Here are 9 crystals of space group Pmmm that contain nitrogen with their minimum optical phonon frequency, lattice parameter b and lattice parameter a. The values come from MACE-MPA-0 calculations run in MACE.

| crystal | min. optical phonon at Γ (cm⁻¹) | b (Å) | a (Å) |
|---|---|---|---|
| YAl2GaN4 | -255.39 | 4.4989 | 3.080 |
| Zr2TiNbN4 | 52.55 | 4.4984 | 3.158 |
| Ti3MoN4 | 18.88 | 4.2480 | 3.015 |
| TaNb3N4 | -162.54 | 4.4472 | 3.080 |
| Mn3Al2Co3N2 | 102.55 | 3.7978 | 3.734 |
| Hf3VN4 | 86.05 | 4.4638 | 3.163 |
| Ti4CN3 | 137.65 | 4.2481 | 3.018 |
| YAl2InN4 | -340.14 | 4.5854 | 3.207 |
| YScAl2N4 | -283.88 | 4.4776 | 3.155 |

Of all the crystals here, YAl2InN4 has the lowest minimum optical phonon frequency, -340.14 cm⁻¹, and Ti4CN3 the highest, 137.65 cm⁻¹. There is a rough inverse trend. A larger lattice parameter b usually comes with a lower minimum optical phonon frequency. Zr2TiNbN4 and TaNb3N4 go against this. Zr2TiNbN4 has the larger lattice parameter b of the two (4.4984 Å against 4.4472 Å), yet its minimum optical phonon frequency is higher: 52.55 cm⁻¹ against -162.54 cm⁻¹. Reading the table: any negative frequency is really an imaginary frequency, and it tells us the structure isn't stable in this arrangement.